# Computed elastic constant C44, elastic constant C13 and Poisson's ratio of crystals that contain chlorine

Here we look at 6 crystals that contain chlorine. For each one the table gives elastic constant C44, elastic constant C13 and Poisson's ratio, calculated with r2SCAN+D3(BJ) using GPAW.

```
crystal,structure,C44 (GPa),C13 (GPa),Poisson's ratio
HgCl,I4/mmm,9.74,21.2,0.3705
Li3BrCl2,I4/mmm,25.32,19.6,0.2168
AuCl,P4_2/ncm,8.11,16.6,0.3642
ZnCl2,P4_2/nmc,11.32,14.4,0.2818
MgCl2,CdI2 type,6.69,8.6,0.2539
PCl3,P6_3,6.28,6.9,0.2924
```

Of all the crystals here, HgCl has the highest elastic constant C13, with 21.2 GPa. The lowest elastic constant C13 is found for PCl3, with 6.9 GPa. Sorting the rows by elastic constant C44 reveals a pattern. Crystals whose elastic constant C44 is higher tend to have an elastic constant C13 that is higher, though not in every case. Li3BrCl2 and HgCl go against this tendency. Li3BrCl2 has the higher elastic constant C44 of the two (25.32 GPa and 9.74 GPa), but its elastic constant C13 of 19.6 GPa is lower than that of HgCl, which is 21.2 GPa.